Point defects in crystals that contain germanium: maximum gap near the Fermi level, change in volume per atom and distance to the site's neighbours

The table lists the maximum gap near the Fermi level, change in volume per atom and distance to the site's neighbours of 13 point defects in crystals that contain germanium. All values were calculated with r2SCAN in VASP.

| crystal | crystal structure | defect | max. gap near the Fermi level (eV) | change in volume (%) | mean distance to neighbours (Å) |
|---|---|---|---|---|---|
| Ge4Te3Se | Cm | Sb-doped, cell of 24 atoms | 0.251 | -1.45 | 2.932 |
| Si3Ge2Sn | P3m1 | Sb-doped, cell of 24 atoms | 0.513 | 0.23 | 2.608 |
| ZnGeAs2 | I-42d | 12.5% Cu | 0.546 | -0.79 | 2.365 |
| Si9Ge | I-4 | Bi-doped, cell of 40 atoms | 0.637 | 1.42 | 2.651 |
| ZnCu2GeS4 | Pmn2_1 | In-doped, cell of 32 atoms | 0.924 | 1.74 | 2.449 |
| SrAlGeH | P3m1 | Hg-doped, cell of 72 atoms | 0.953 | 0.63 | 2.095 |
| GeC | zinc blende | As-doped, cell of 32 atoms | 1.204 | 4.43 | 2.311 |
| Si2Ge3SnN8 | Pm | 12.5% C | 1.248 | 1.81 | 1.960 |
| Ge3N4 | Fd-3m | Au-doped, cell of 28 atoms | 1.357 | 2.46 | 2.112 |
| MgGeN2 | R-3m | Sb-doped, cell of 28 atoms | 1.508 | 6.29 | 2.294 |
| GeO2 | rutile | 6.25% F | 1.751 | 3.83 | 2.074 |
| Ge2SiN4 | R3m | B-doped, cell of 28 atoms | 2.590 | -1.90 | 1.731 |
| Si3GeO8 | C2 | Sn-doped, cell of 24 atoms | 4.664 | 4.54 | 1.924 |

As a rule, the distance to the site's neighbours is smaller in the crystals whose maximum gap near the Fermi level is larger. The rule is not strict. The trend fails for Sb-doped MgGeN2 and Hg-doped SrAlGeH. Their maximum gap near the Fermi level values are 1.508 eV and 0.953 eV. Their distance to the site's neighbours values are 2.294 Å and 2.095 Å. The distance to the site's neighbours of Sb-doped MgGeN2 is larger, although its maximum gap near the Fermi level is larger. Sn-doped Si3GeO8 has the largest maximum gap near the Fermi level in the table, 4.664 eV. The smallest maximum gap near the Fermi level belongs to Sb-doped Ge4Te3Se, with 0.251 eV.